The table lists the mean nearest-neighbour distance and surface energy of 13 films that contain ruthenium, calculated with PBEsol in VASP.

```
crystal	crystal structure	film	mean nearest-neighbour distance (Å)	surface energy (J/m²)
RuC2(100)	Pmmn	6.4 Å	1.6300	3.329
ZrRuN2(11-20)	R-3m	8.2 Å	2.1146	3.139
NiRuSiGe(010)	Pmn2_1	5.5 Å	2.3593	2.453
Mn2RuSi(110)	F-43m	4.0 Å	2.4153	2.820
CoRu(11-20)	R-3m	9.0 Å	2.4617	3.014
Co2Ru(0001)	CdI2 type	18.3 Å	2.4706	2.697
TiRuTe(110)	half-Heusler	6.4 Å	2.5308	1.524
TaRu3(111)	Cu3Au type	4.5 Å	2.5569	2.599
Ta2NbRu3(110)	P4/mmm	4.3 Å	2.5750	2.574
RuTe2(010)	Pnnm	16.0 Å	2.5823	1.173
MgZrGaRu(110)	F-43m	4.5 Å	2.5922	1.493
PtRu3(111)	Cu3Au type	6.6 Å	2.5950	2.525
Pt4Ru(001)	Immm	13.8 Å	2.6686	2.117
```

Values of mean nearest-neighbour distance range from 1.6300 Å for RuC2(100) to 2.6686 Å for Pt4Ru(001). As a tendency, a higher surface energy goes with a smaller mean nearest-neighbour distance. Co2Ru(0001) and NiRuSiGe(010) run against this: Co2Ru(0001) has the higher surface energy (2.697 J/m² against 2.453 J/m²), yet its mean nearest-neighbour distance is larger, 2.4706 Å against 2.3593 Å.